### Point defects in crystals that contain oxygen: gap between filled and empty levels and outward shift of the neighbours

The following table gives calculated values of gap between filled and empty levels and outward shift of the neighbours for 10 point defects in crystals that contain oxygen. All calculations used PBE and were run in VASP.

| crystal | crystal structure | defect | gap between filled and empty levels (eV) | mean outward shift of neighbours (Å) |
|---|---|---|---|---|
| Li2GeTeO6 | R3 | Ge vacancy, cell of 39 atoms | 0.000 | 0.139 |
| ZnO | rock salt | Zn vacancy, cell of 31 atoms | 0.000 | 0.160 |
| PbTiO3 | P4mm | O vacancy (2-fold site), +0.5% biaxial strain in the (001) plane, cell of 29 atoms | 0.620 | 0.130 |
| Mg2TiGeO6 | R3 | O vacancy (site 1 of 2), cell of 39 atoms | 2.190 | 0.059 |
| MgZn2O3 | P3m1 | Zn-on-Mg antisite (site 2 of 2), cell of 36 atoms | 1.120 | 0.023 |
| CuScO2 | P6_3/mmc | Cu vacancy, cell of 31 atoms | 0.000 | 0.102 |
| Cu2O | Pn-3m | O vacancy, cell of 47 atoms | 0.736 | -0.329 |
| Al2O3 | R-3c | O vacancy, cell of 39 atoms | 3.945 | -0.041 |
| LiCuO | Cmme | O vacancy, cell of 23 atoms | 1.432 | -0.130 |
| Li2CdGeO4 | C222_1 | O vacancy (next to 1 Ge), cell of 31 atoms | 2.368 | -0.123 |

As a rule, though not without exception, a crystal with a larger outward shift of the neighbours has a smaller gap between filled and empty levels. Compare the O vacancy in Mg2TiGeO6 and the O vacancy in Cu2O: the outward shift of the neighbours is 0.059 Å for the O vacancy in Mg2TiGeO6 and -0.329 Å for the O vacancy in Cu2O, so the O vacancy in Mg2TiGeO6 has the larger outward shift of the neighbours. Its gap between filled and empty levels, however, is larger: 2.190 eV against 0.736 eV.